# Crystals of space group F-43m: degree of spin polarisation near the Fermi level, lattice parameter a and density

We report here the degree of spin polarisation near the Fermi level, lattice parameter a and density of 9 crystals of space group F-43m. Each value comes from a PBEsol calculation run in Quantum ESPRESSO.

```json
[
  {"crystal": "MnNiRhPb", "degree of spin polarisation (%)": 31, "a (Å)": 6.2066, "density (g/cm³)": 11.772},
  {"crystal": "TiCo4W", "degree of spin polarisation (%)": 15, "a (Å)": 6.5379, "density (g/cm³)": 11.110},
  {"crystal": "TiNiCuW", "degree of spin polarisation (%)": 5, "a (Å)": 5.9768, "density (g/cm³)": 11.011},
  {"crystal": "InCoNiCu", "degree of spin polarisation (%)": 69, "a (Å)": 5.8970, "density (g/cm³)": 9.587},
  {"crystal": "GaCoNiCu", "degree of spin polarisation (%)": 59, "a (Å)": 5.6486, "density (g/cm³)": 9.247},
  {"crystal": "TiCoNiRu", "degree of spin polarisation (%)": 65, "a (Å)": 5.8413, "density (g/cm³)": 8.883},
  {"crystal": "MnNiRhSi", "degree of spin polarisation (%)": 33, "a (Å)": 5.7905, "density (g/cm³)": 8.368},
  {"crystal": "AlCoNiCu", "degree of spin polarisation (%)": 58, "a (Å)": 5.6404, "density (g/cm³)": 7.705},
  {"crystal": "Mn2CoSi", "degree of spin polarisation (%)": 97, "a (Å)": 5.5469, "density (g/cm³)": 7.663}
]
```

Of all entries, TiNiCuW shows the lowest degree of spin polarisation near the Fermi level, 5 %, and Mn2CoSi the highest, 97 %. There is a general tendency for the degree of spin polarisation near the Fermi level to be lower in crystals whose lattice parameter a is larger. Not every pair follows the rule. For InCoNiCu the lattice parameter a is 5.8970 Å and for AlCoNiCu it is 5.6404 Å, yet the degree of spin polarisation near the Fermi level of InCoNiCu (69 %) is higher than that of AlCoNiCu (58 %). Each step down the group in the series AlCoNiCu 58 %, GaCoNiCu 59 %, InCoNiCu 69 % brings a higher value of the degree of spin polarisation near the Fermi level.